The band gaps of crystals that contain tin

For this comparison I took 11 crystals that contain tin and calculated their band gaps with PBEsol+D3, using SIESTA. I used crystal structures that had already been relaxed with r2SCAN. The mean atomic mass in the table follows from the formula alone, not from any calculation.

```
crystal    structure  band gap (eV)  mean atomic mass (u)
MgSnO2          Pmmn            1.7                    44
ZnAg2SnS4       Ama2            0.2                    66
SnSiO4            P2            2.1                    35
ZnSnO2          Pmmn            0.6                    54
K2SnCl6        Fm-3m            2.3                    46
Ag2HgSnS4       Ama2            0.0                    83
SrSnO3        P6_3mc            2.3                    51
CdSnO2        Pmn2_1            0.0                    66
SiGeSn2O8       Pmmm            0.9                    39
MgAg2SnS4       Ama2            0.5                    61
K2SnBr6        Fm-3m            1.1                    75
```

Averaging the band gap gives 0.2 eV for the 3 crystals that contain sulfur and 1.4 eV for all the others. The mean atomic mass and the band gap largely move against each other: the higher the one, the smaller the other, as a rule. The rule does not hold for SrSnO3 compared with SiGeSn2O8. Its mean atomic mass is higher (51 u versus 39 u), but its band gap is larger (2.3 eV versus 0.9 eV).